Below are 12 crystals that contain strontium with their band gap and effective hole mass. The values come from calculations with PBE, run in CP2K 2026.2. Before these calculations, the structures were relaxed with PBEsol. Mean atomic mass is fixed by the formula. It is not an output of the calculations.

| crystal | structure | band gap (eV) | mean atomic mass (u) | hole mass (mₑ) |
|---|---|---|---|---|
| SrWS4 | I4_1/a | 1.161 | 67 | 1.3 |
| SrCaW2O8 | I-4 | 4.230 | 52 | 2.3 |
| Sr2HfTiO6 | Amm2 | 2.636 | 50 | 1.3 |
| SrZr2PbO6 | I-42m | 3.390 | 57 | 1.5 |
| Sr2HfPbO6 | Amm2 | 0.991 | 66 | 1.9 |
| Sr2CaWO6 | Pmmn | 2.928 | 50 | 1.7 |
| SrSc2ZrO6 | P2_1/c | 3.060 | 36 | 2.5 |
| SrCaMg2O8 | P-1 | 3.071 | 25 | 1.4 |
| BaSrCdO3 | Imm2 | 0.776 | 64 | 1.3 |
| SrPbF4 | R-3m | 4.490 | 62 | 4.2 |
| SrY2B2O7 | R32 | 3.977 | 33 | 3.7 |
| SrCaMg4Bi4 | P2/m | 0.556 | 106 | 0.1 |

The effective hole mass is largest for SrPbF4 (4.2 mₑ) and smallest for SrCaMg4Bi4 (0.1 mₑ). The effective hole mass and the band gap tend to rise together. A larger effective hole mass mostly goes with a larger band gap. Sr2HfPbO6 is an exception. Its effective hole mass is larger than that of SrCaMg2O8 (1.9 mₑ against 1.4 mₑ). But its band gap is smaller: 0.991 eV against 3.071 eV.

Some of these crystals exist only on paper. Calculations of this kind do not show which ones can be made.